The table below lists the calculated change in volume per atom and distance to the site's neighbours of 10 point defects in crystals that contain germanium. All values were obtained with PBEsol in Quantum ESPRESSO.

```
crystal,crystal structure,defect,change in volume (%),mean distance to neighbours (Å)
GeSnSb2,R3m,25% Se,-4.5,2.739
SiGe5N8,Pm,"B-doped, cell of 28 atoms",-3.8,1.605
Si5Ge3,P-43m,"N-doped, cell of 32 atoms",-3.3,2.072
Si5GeC4,Cm,25% N,-1.4,1.914
Si3Ge,Cmcm,8.33% P,-0.9,2.381
Si5GeSn2,Cm,5% Al,0.6,2.506
Ge3N4,I-43d,"Hf-doped, cell of 28 atoms",2.8,2.025
SiGe,R-3m,"25% Al, −1% biaxial strain in the (0001) plane",3.1,2.480
Co3PdSi3Ge,R3,16.7% Al,4.9,2.651
GeO2,rutile,25% Ag,7.1,2.028
```

The change in volume per atom ranges from -4.5 % for GeSnSb2 with 25% Se up to 7.1 % for GeO2 with 25% Ag. The change in volume per atom does not follow the distance to the site's neighbours in any evident way across this set.